Here we compare 9 crystals of space group P-3m1 in terms of their volumes per atom. The values were computed with PBE, using VASP 6.6.1. It should be kept in mind that the mean atomic mass follows from the formula alone and is not a computed result.

```
crystal  volume per atom (Å³)  mean atomic mass (u)
Ca2B3                    16.0                  22.5
ScAl5                    18.1                  30.0
Ti2Cl                    19.4                  43.7
Si3Ge2                   18.6                  45.9
Mg2HfC2                  14.6                  50.2
Ru3B2                    11.4                  65.0
Cu4Mo                    14.3                  70.0
ZrIn2S2                  24.4                  77.0
Hf2SeS3                  19.5                  88.7
```

No clear connection between the volume per atom and the mean atomic mass emerges from these data.